**A look at crystals that contain gallium through their band gaps**

For 10 crystals that contain gallium, we calculated the band gaps with PBEsol+D3(BJ), using VASP. The results are collected in the table that follows. The crystal structures used here had been relaxed beforehand with a different method, r2SCAN. Only the mean atomic mass does not come from the calculations, since it is determined by the formula. The band gaps that PBEsol+D3(BJ) produces are typically somewhat smaller than measured values.

```
crystal            mean atomic mass (u)  band gap (eV)
MgGaInO4 (R3m)                    38.98           2.07
InGaZnO4 (R3m)                    44.85           1.15
GaInCdO4 (R3m)                    51.56           0.64
Ga2InAs2P (P3m1)                  72.51           0.00
SrGa2Se4 (Cccm)                   77.56           1.80
Ga2TeSe2 (P1)                     85.00           1.07
Ga2In3As5 (C2)                    85.85           0.00
Ga2InSbAs2 (Imm2)                 87.64           0.00
GaCuTe2 (I-42d)                   97.12           0.29
La2GaIn (P4/mmm)                 115.59           0.00
```

As a rule of thumb, the band gap runs against the mean atomic mass here. A crystal whose mean atomic mass is higher mostly has a band gap that is smaller. Compare GaCuTe2 and Ga2InAs2P: the mean atomic mass is higher for GaCuTe2 (97.12 u, against 72.51 u), while the band gap is larger (0.29 eV, against 0.00 eV). The tendency does not hold for SrGa2Se4 and GaInCdO4 either. Here SrGa2Se4 is the crystal with the higher mean atomic mass, 77.56 u as opposed to 51.56 u, while its band gap (1.80 eV) is larger than that of GaInCdO4 (0.64 eV). Ga2TeSe2 and Ga2In3As5 are a near match in mean atomic mass (85.00 u and 85.85 u) but not in band gap, which is 1.07 eV for Ga2TeSe2 and 0.00 eV for Ga2In3As5. Of the crystals in the table, 3 contain arsenic. Their mean band gap is 0.00 eV, against 1.00 eV for the others.